Crystals of four elements and their elastic constant C12, elastic constant C33 and band gap

The following table gives the elastic constant C12, elastic constant C33 and band gap of 13 crystals of four elements, as calculated with PBE in VASP.

```
crystal     structure  C12 (GPa)  C33 (GPa)  band gap (eV)
ScAlCu2O4       P-3m1      74.91      434.5            1.8
Sc2AlGaN4         R3m     121.65      461.4            0.7
YSc2InN4       I4/mmm      97.41      303.9            0.7
Al2In3As4P        R3m      35.98      114.7            0.2
Li2TaAsO6         R-3      54.53      295.9            2.6
SrGe2PbO6      P4/mmm     105.02      262.6            0.0
Ca4BiAsO         I4mm      27.21       80.1            1.1
TaNbCN           P3m1     185.52      617.0            0.0
ZnHgTeSe         P3m1      33.73       83.0            0.0
B4SbAs2P        P-42m      64.05      250.3            0.9
ZnHg2Te2S        P3m1      37.84       76.3            0.0
Cd2Hg2SeS3       P3m1      42.36       80.9            0.0
Al4Bi2SbP        P3m1      34.53      102.6            0.0
```

Of the crystals in the table, TaNbCN had the highest elastic constant C33, at 617.0 GPa, and ZnHg2Te2S the lowest, at 76.3 GPa. On the whole, the elastic constant C12 increased with the elastic constant C33, so that crystals with a higher elastic constant C33 mostly had a higher elastic constant C12. An exception to this tendency was ZnHgTeSe: its elastic constant C33 was higher than that of ZnHg2Te2S (83.0 GPa against 76.3 GPa), yet its elastic constant C12 was lower (33.73 GPa against 37.84 GPa). The 3 crystals that contain nitrogen had a mean elastic constant C33 of 460.8 GPa, against 178.1 GPa for the others.